### Minimum direct gaps of crystals that contain tin

Below you'll find 19 crystals that contain tin with their minimum direct gaps. These are calculated values. The method was PBEsol, run in FLEUR. The geometries come from an earlier relaxation with HSE06. That is not the method behind the values here. The mean atomic mass is not a result of the calculations. It follows from the formula.

| crystal | structure | minimum direct gap (eV) | mean atomic mass (u) |
|---|---|---|---|
| CaSn2PbO6 | P4/mmm | 1.64 | 58.1 |
| Be2GeSnAs4 | I-4 | 0.91 | 63.6 |
| SiGe2SnO8 | Immm | 2.19 | 35.0 |
| SrCaSn2O6 | P4/mmm | 1.62 | 46.1 |
| BaSnO3 | R-3 | 3.23 | 60.8 |
| BaCaSn2O6 | P4/mmm | 1.34 | 51.1 |
| Mg2SiSnAs4 | I-4 | 1.04 | 61.9 |
| SiSn | P6_3mc | 0.31 | 73.4 |
| ZnSnP2 | I-42d | 0.77 | 61.5 |
| Cd2SiSnP4 | I-4 | 1.10 | 61.9 |
| ScTaSn2O6 | Fm-3m | 1.78 | 55.9 |
| Ba2Sn3O8 | C2/m | 2.81 | 58.4 |
| Sr2SnO4 | I4/mmm | 3.24 | 51.1 |
| Li2SnTe3 | Imm2 | 0.53 | 85.9 |
| SnS2 | Fd-3m | 1.27 | 60.9 |
| CdSnO3 | R-3 | 1.23 | 55.8 |
| BaSnF6 | R-3m | 5.11 | 46.3 |
| Ca2SnO4 | I4/mmm | 3.39 | 37.6 |
| SrSnO3 | I4/mcm | 1.86 | 50.9 |

Minimum direct gap and mean atomic mass mostly move in opposite directions. Where the minimum direct gap is larger, the mean atomic mass is usually lower. Against this, BaSnO3 has a larger minimum direct gap than SrCaSn2O6 (3.23 eV against 1.62 eV). Its mean atomic mass, 60.8 u, is higher than that of SrCaSn2O6, 46.1 u. BaSnF6 has the largest minimum direct gap in the table, at 5.11 eV. SiSn has the smallest, at 0.31 eV. 4 crystals in the table contain barium. Their mean minimum direct gap is 3.12 eV, against 1.53 eV for the others.